Below are Young's modulus, mean nearest-neighbour distance, bulk modulus and formation energy of 9 crystals of space group P1 that contain carbon. The values come from MACE-MPA-0 calculations run in MACE 0.3.16.

\begin{tabular}{lrrrr}
\hline
crystal & Young's modulus (GPa) & mean nearest-neighbour distance (Å) & bulk modulus (GPa) & formation energy (eV/atom) \\
\hline
Si3CO8 & 71 & 1.531 & 46 & -2.4220 \\
Al5Ga3C2O8 & 139 & 1.830 & 108 & -2.0394 \\
SiGeC2O8 & 78 & 1.468 & 58 & -1.6323 \\
Ta4Nb2CN2 & 283 & 2.168 & 279 & -0.7733 \\
Ta5NbC2N & 282 & 2.174 & 277 & -0.6724 \\
Ta4Nb2C2N & 270 & 2.174 & 272 & -0.6574 \\
Ta3Al2SiC5 & 197 & 2.028 & 169 & -0.0463 \\
Si22SnC & 111 & 2.284 & 75 & 0.0798 \\
Si14Ge4SnC & 98 & 2.274 & 69 & 0.1031 \\
\hline
\end{tabular}

Of all entries, Si14Ge4SnC shows the highest formation energy (0.1031 eV/atom) and Si3CO8 the lowest (-2.4220 eV/atom). A higher formation energy generally goes with a larger mean nearest-neighbour distance, though not in every case. Ta3Al2SiC5 and Ta5NbC2N break the pattern. Formation energy: -0.0463 eV/atom for Ta3Al2SiC5, -0.6724 eV/atom for Ta5NbC2N. Mean nearest-neighbour distance: 2.028 Å for Ta3Al2SiC5, 2.174 Å for Ta5NbC2N, so the mean nearest-neighbour distance of Ta3Al2SiC5 is smaller.